Lattice parameter c, volume per atom and density in a set of crystals of space group P6_3/mmc that contain sulfur

Here are 6 crystals of space group P6_3/mmc that contain sulfur. The columns show lattice parameter c, volume per atom and density. These are calculated values. The method is vdW-DF-C09, and the program is SIESTA 5.4.2. The mean atomic mass is not a calculated result. It follows from the formula.

```
crystal	c (Å)	mean atomic mass (u)	volume per atom (Å³)	density (g/cm³)
MoS2	12.075	53.36	17.31	5.120
WS2	12.111	82.65	17.44	7.869
AlCuS2	13.812	38.66	18.52	3.466
HfS2	11.968	80.87	21.11	6.361
GaS	15.398	50.89	21.56	3.920
InS	16.071	73.44	26.19	4.656
```

A larger lattice parameter c mostly goes with a larger volume per atom. The link is not strict. Not every pair fits. WS2 has the larger lattice parameter c, 12.111 Å compared with 11.968 Å for HfS2. Its volume per atom, 17.44 Å³, is smaller than the 21.11 Å³ of HfS2. WS2 and HfS2 are close in lattice parameter c, with 12.111 Å and 11.968 Å. They differ clearly in volume per atom. The values are 17.44 Å³ and 21.11 Å³.